**Results for crystals of space group Pm-3m that contain bromine: band gap and Young's modulus**

We calculated band gap and Young's modulus for 7 crystals of space group Pm-3m that contain bromine. The runs used PBE in SIESTA. Results are in the table.

```
crystal	band gap (eV)	Young's modulus (GPa)
Li4IBr3	4.750	42.27
K4H3Br	3.250	22.20
Cu4Br3Cl	0.299	29.29
Na4Br3F	4.220	32.88
GaBi3Br3	0.000	24.39
Li4I3Br	4.300	37.62
K4HBr3	3.331	19.31
```

Li4IBr3 has the highest Young's modulus in the table, at 42.27 GPa. K4HBr3 has the lowest, at 19.31 GPa. The trend is positive. Crystals whose band gap is larger usually show a higher Young's modulus. An exception: K4HBr3 has a larger band gap than Cu4Br3Cl (3.331 eV, 0.299 eV), but a lower Young's modulus (19.31 GPa, 29.29 GPa).